Table of density and mean nearest-neighbour distance for crystals of three elements

The table lists the density and mean nearest-neighbour distance of 9 crystals of three elements, calculated with SevenNet-0 in SevenNet. The column for mean atomic mass is derived from the formula alone.

```json
[
  {"crystal": "HfVO4", "structure": "P-4m2", "density (g/cm³)": 7.79, "mean nearest-neighbour distance (Å)": 2.015, "mean atomic mass (u)": 48.90},
  {"crystal": "HfTiO4", "structure": "P-4m2", "density (g/cm³)": 7.53, "mean nearest-neighbour distance (Å)": 1.994, "mean atomic mass (u)": 48.39},
  {"crystal": "TiMoN", "structure": "I4_1md", "density (g/cm³)": 7.00, "mean nearest-neighbour distance (Å)": 2.077, "mean atomic mass (u)": 52.61},
  {"crystal": "NaTaO3", "structure": "R-3c", "density (g/cm³)": 6.84, "mean nearest-neighbour distance (Å)": 2.087, "mean atomic mass (u)": 50.39},
  {"crystal": "La4N2O3", "structure": "P-6m2", "density (g/cm³)": 6.33, "mean nearest-neighbour distance (Å)": 2.458, "mean atomic mass (u)": 70.18},
  {"crystal": "GaInSb2", "structure": "P3m1", "density (g/cm³)": 5.34, "mean nearest-neighbour distance (Å)": 2.752, "mean atomic mass (u)": 107.02},
  {"crystal": "CdSnP2", "structure": "Pmn2_1", "density (g/cm³)": 4.57, "mean nearest-neighbour distance (Å)": 2.512, "mean atomic mass (u)": 73.27},
  {"crystal": "GaB4N5", "structure": "R3m", "density (g/cm³)": 4.37, "mean nearest-neighbour distance (Å)": 1.591, "mean atomic mass (u)": 18.30},
  {"crystal": "MgZnSe2", "structure": "P-4m2", "density (g/cm³)": 4.06, "mean nearest-neighbour distance (Å)": 2.523, "mean atomic mass (u)": 61.91}
]
```

- The mean nearest-neighbour distance ranges from 1.591 Å for GaB4N5 to 2.752 Å for GaInSb2.
- Where the mean atomic mass is higher, the mean nearest-neighbour distance is usually larger too.
- Compare TiMoN and NaTaO3: the mean atomic mass is 52.61 u for TiMoN and 50.39 u for NaTaO3, yet the mean nearest-neighbour distance of TiMoN, 2.077 Å, is smaller than that of NaTaO3, 2.087 Å.